**Calculated minimum direct gap and volume per atom of crystals that contain oxygen**

The following table holds calculated minimum direct gap and volume per atom for 7 crystals that contain oxygen. The calculations used PBE and were run in VASP 6.6.1.

| crystal | structure | minimum direct gap (eV) | volume per atom (Å³) |
|---|---|---|---|
| HfGeO4 | Pmmm | 0.996 | 11.40 |
| MgO2 | R-3m | 2.300 | 10.30 |
| HfTiSi2O8 | P2 | 2.721 | 10.76 |
| Ba2NbBiO6 | Amm2 | 0.982 | 17.58 |
| GaNO4 | P3_221 | 3.772 | 10.59 |
| HfSnO3 | cubic perovskite | 1.795 | 14.14 |
| Na2NiO2 | Cmc2_1 | 1.139 | 12.20 |

No crystal here exceeds Ba2NbBiO6 in volume per atom, and none falls below MgO2. A larger volume per atom is, for the most part, accompanied by a smaller minimum direct gap. HfSnO3 and HfGeO4 go against this tendency: HfSnO3 has the larger volume per atom of the two (14.14 Å³ against 11.40 Å³), yet its minimum direct gap, 1.795 eV, is larger than that of HfGeO4, 0.996 eV. With PBE, calculated volumes are usually slightly too large and calculated densities slightly too small.